Calculations with MACE-MPA-0 in MACE 0.3.16 gave the surface energy and mean nearest-neighbour distance of 9 films that contain gallium shown in the table.

| crystal | crystal structure | film | surface energy (J/m²) | mean nearest-neighbour distance (Å) |
|---|---|---|---|---|
| AlGa2N3(11-20) | P3m1 | 7.9 Å | 1.733 | 1.883 |
| AlGa5N6(10-10) | P31m | 9.5 Å | 1.583 | 1.901 |
| Ga3Fe(001) | P4_2/mnm | 16.2 Å | 1.273 | 2.385 |
| ScAlGaN3(010) | Imm2 | 6.5 Å | 0.890 | 2.074 |
| AlGa2As3(010) | Cm | 12.1 Å | 0.622 | 2.463 |
| GaAlAs2(11-20) | R3m | 16.0 Å | 0.618 | 2.463 |
| Ga3AlAs4(010) | Cm | 9.9 Å | 0.544 | 2.461 |
| Ga2GeTe(11-20) | R3m | 6.2 Å | 0.434 | 2.531 |
| Ga2InB2Sb5(11-20) | R3m | 4.1 Å | 0.292 | 2.403 |

The highest surface energy in the table is that of AlGa2N3(11-20) (1.733 J/m²), the lowest that of Ga2InB2Sb5(11-20) (0.292 J/m²). In most cases, the larger the mean nearest-neighbour distance, the lower the surface energy. The tendency does not hold for AlGa2As3(010) compared with Ga2InB2Sb5(11-20). Although AlGa2As3(010) has the larger mean nearest-neighbour distance (2.463 Å, against 2.403 Å for Ga2InB2Sb5(11-20)), its surface energy of 0.622 J/m² is higher than the 0.292 J/m² of Ga2InB2Sb5(11-20). For the 3 entries that contain nitrogen, the mean surface energy is 1.402 J/m². It is 0.630 J/m² for all other entries.